# Results for films with (001) faces: minimum direct gap and electron affinity

The table below lists the minimum direct gap and electron affinity I have calculated so far for 8 films with (001) faces, using PBE in GPAW. The starting point was a set of structures relaxed earlier with r2SCAN.

| crystal | crystal structure | film | minimum direct gap (eV) | electron affinity (eV) |
|---|---|---|---|---|
| MgF2(001) | Pa-3 | 4.9 Å | 5.9 | 2.37 |
| NaH(001) | rock salt | 21.5 Å | 3.8 | 0.83 |
| MgS(001) | rock salt | 7.8 Å | 3.2 | 2.76 |
| InCl(001) | Cmcm | 6.7 Å | 2.2 | 3.14 |
| CsI3(001) | Pnma | 5.0 Å | 2.1 | 3.92 |
| InAs(001) | Pa-3 | 3.7 Å | 1.9 | 3.59 |
| Ag4WO4(001) | I4/mmm | 9.7 Å | 1.4 | 3.82 |
| AuTeI(001) | P2_1/c | 14.3 Å | 0.8 | 4.77 |

On the whole, a smaller electron affinity is mostly found in the crystals whose minimum direct gap is larger. The trend does not hold for MgF2(001) and NaH(001). Although the minimum direct gap of MgF2(001) is larger (5.9 eV compared with 3.8 eV), its electron affinity of 2.37 eV is larger than the 0.83 eV of NaH(001). Among these results, NaH(001) has the smallest electron affinity (0.83 eV) and AuTeI(001) the largest electron affinity (4.77 eV).